### Table of maximum atomic spin moment and defect formation energy for point defects in crystals that contain oxygen

GPAW was used with PBEsol to calculate maximum atomic spin moment and defect formation energy. The calculations cover 7 point defects in crystals that contain oxygen. The table below gives the results.

```
crystal   crystal structure                                      defect  max. spin moment of an atom (μB)  defect formation energy (eV)
Fe2Se3O9             P6_3/m                Fe vacancy, cell of 27 atoms                              3.84                         4.021
NiO                    R-3m            F interstitial, cell of 29 atoms                              1.33                         1.568
NbV3O8                 Cmmm   V vacancy (site 1 of 2), cell of 23 atoms                              1.08                         4.779
Al2O3                  R-3c                Al vacancy, cell of 39 atoms                              0.26                         4.539
LuPO4              I4_1/amd                Lu vacancy, cell of 35 atoms                              0.22                        15.348
MgZnO2                 P3m1                Mg vacancy, cell of 35 atoms                              0.18                         8.494
Na2SO4                 Cmcm  Na vacancy (6-fold site), cell of 27 atoms                              0.08                         4.802
```

As a rule, the defect formation energy is lower in crystals whose maximum atomic spin moment is larger. Compare the Lu vacancy in LuPO4 with the Na vacancy in Na2SO4. The maximum atomic spin moment is 0.22 μB for the Lu vacancy in LuPO4 and 0.08 μB for the Na vacancy in Na2SO4, so it is larger for the Lu vacancy in LuPO4. The defect formation energy is 15.348 eV for the Lu vacancy in LuPO4 and 4.802 eV for the Na vacancy in Na2SO4, which is higher for the Lu vacancy in LuPO4. For the Lu vacancy in LuPO4, the defect formation energy is 15.348 eV. No other crystal in the table reaches this value. At the other end, the F interstitial in NiO has the lowest defect formation energy, 1.568 eV.

All defects are treated as neutral. The defect energies assume that atoms are exchanged with the pure elements.